Listed below are 9 crystals of space group P4/mmm that contain silicon together with their volume per atom and density. These values were obtained from calculations with PBE performed in VASP. The mean atomic mass given in the table was not a result of the calculations but followed directly from the chemical formula.

```
crystal   volume per atom (Å³)  density (g/cm³)  mean atomic mass (u)
Si2Bi2Se                  24.8              7.4                 110.6
Si2Sb5Se                  24.6              6.3                  93.0
Si3Ge                     16.1              4.0                  39.2
NaMg2Si2                  20.4              2.1                  25.6
Sc4SiS2                   20.4              3.2                  38.9
SiGe5                     25.5              4.3                  65.2
SiBN2                      7.3              3.8                  16.7
Mo3Si4                    18.9              5.0                  57.2
TaSi3                     15.0              7.4                  66.3
```

For SiGe5 and TaSi3, the mean atomic mass nearly coincided (65.2 u against 66.3 u), but the density did not (4.3 g/cm³ against 7.4 g/cm³). The mean atomic mass and the density tended to rise together: where the mean atomic mass was higher, the density was usually higher as well. A comparison of Si2Sb5Se and TaSi3 gave a contrary result: Si2Sb5Se had a higher mean atomic mass (93.0 u, against 66.3 u for TaSi3), but its density was lower (6.3 g/cm³, against 7.4 g/cm³). Si2Sb5Se was less dense than TaSi3 even though its atoms were heavier. The explanation was the volume per atom, which was 24.6 Å³ for Si2Sb5Se compared with 15.0 Å³ for TaSi3. PBE is known to give somewhat larger volumes than measurement, leading to slightly underestimated densities.